# Maximum zone-centre phonon frequency without LO shift, transverse speed of sound and elastic constant C12 of crystals of four elements

The values of maximum zone-centre phonon frequency without LO shift, transverse speed of sound and elastic constant C12 shown here for 8 crystals of four elements were obtained from calculations with PET-MAD-S 1.6, run in UPET 0.3.1. The mean atomic mass depends only on the formula of a crystal and is therefore not part of the calculated results.

| crystal | structure | max. phonon at Γ, no LO shift (cm⁻¹) | transverse speed of sound (km/s) | mean atomic mass (u) | C12 (GPa) |
|---|---|---|---|---|---|
| Y3Sc2InN6 | P3m1 | 604.55 | 4.421 | 46 | 89.19 |
| Hf3TiAl2C2 | P3m1 | 620.78 | 3.607 | 83 | 48.38 |
| CoPtSeO | R3m | 623.10 | 2.469 | 87 | 122.77 |
| Mg2HgTe2S | P3m1 | 295.84 | 1.759 | 89 | 30.57 |
| GeSn2Te2Se | P3m1 | 163.03 | 1.744 | 107 | 16.26 |
| Cd4TeSeS2 | P3m1 | 290.48 | 1.733 | 90 | 40.50 |
| CsKTeCl6 | F-43m | 287.17 | 1.512 | 57 | 9.33 |
| NaInICl | P4/mmm | 173.05 | 1.359 | 75 | 16.87 |

Crystals with a higher maximum zone-centre phonon frequency without LO shift tend to have a higher elastic constant C12 as well, though not in every case. The comparison of Hf3TiAl2C2 with Y3Sc2InN6 runs against the tendency: the maximum zone-centre phonon frequency without LO shift of Hf3TiAl2C2 is higher (620.78 cm⁻¹ against 604.55 cm⁻¹), whereas its elastic constant C12 is lower (48.38 GPa against 89.19 GPa). Among these crystals, CoPtSeO has the highest elastic constant C12, 122.77 GPa, and CsKTeCl6 has the lowest, 9.33 GPa. With maximum zone-centre phonon frequencies without LO shift of 620.78 cm⁻¹ and 623.10 cm⁻¹, Hf3TiAl2C2 and CoPtSeO are almost alike in this respect, but the elastic constant C12 is 48.38 GPa for Hf3TiAl2C2 and 122.77 GPa for CoPtSeO. Of the crystals in the table, 4 contain tellurium. Their mean elastic constant C12 is 24.16 GPa, against 69.30 GPa for the others.